The table lists the degree of spin polarisation near the Fermi level and Fermi velocity of 9 crystals of space group F-43m. The values were calculated with PBEsol in FLEUR. The calculations used structures relaxed beforehand with PBE. Unlike the other values, the mean atomic mass follows directly from the formula.

| crystal | mean atomic mass (u) | degree of spin polarisation (%) | mean Fermi velocity (×10⁵ m/s) |
|---|---|---|---|
| GdAgHgPt | 165.20 | 1 | 6.166 |
| GdCdHgPt | 166.33 | 2 | 6.630 |
| AlCu2Mo | 62.51 | 15 | 2.581 |
| MnCoNiPb | 94.94 | 43 | 3.127 |
| MnCoNiGe | 61.30 | 45 | 2.879 |
| MnCoNiSn | 72.82 | 45 | 3.200 |
| MnCoNiSi | 50.16 | 45 | 2.923 |
| AlCoAgRu | 73.71 | 62 | 2.488 |
| Mn2FeCo | 56.16 | 64 | 1.744 |

Crystals with a higher degree of spin polarisation near the Fermi level mostly have a lower Fermi velocity. MnCoNiSn and AlCu2Mo are an exception. MnCoNiSn has the higher degree of spin polarisation near the Fermi level (45 % against 15 %). Yet its Fermi velocity is higher, at 3.200 ×10⁵ m/s against 2.581 ×10⁵ m/s. Among these crystals, the degree of spin polarisation near the Fermi level is highest for Mn2FeCo and lowest for GdAgHgPt. The values are 64 % and 1 %.